Transverse speed of sound, elastic constant C33 and Young's modulus for a set of crystals of space group I-4

For 8 crystals of space group I-4, the transverse speed of sound, elastic constant C33 and Young's modulus given below were obtained from SevenNet-l3i5 calculations carried out in SevenNet.

```
crystal    transverse speed of sound (km/s)  C33 (GPa)  Young's modulus (GPa)
Si4GeC5                                 5.8        296                  311.4
Si4SnC5                                 5.4        287                  303.6
Si4PbC5                                 4.5        272                  276.6
ZrSi4C5                                 4.8        261                  230.0
YNbGe2O8                                3.4        239                  174.1
Mg4ScNbO8                               3.1        111                   78.1
SrCaW2O8                                2.1         95                   69.0
GaInCdSe4                               1.7         43                   39.6
```

The highest Young's modulus in the table belongs to Si4GeC5 (311.4 GPa), the lowest Young's modulus to GaInCdSe4 (39.6 GPa). Sorting the crystals by elastic constant C33 gives exactly the same order as sorting them by Young's modulus. Separating the 4 crystals that contain carbon from the others gives mean Young's moduli of 280.4 GPa and 90.2 GPa, respectively.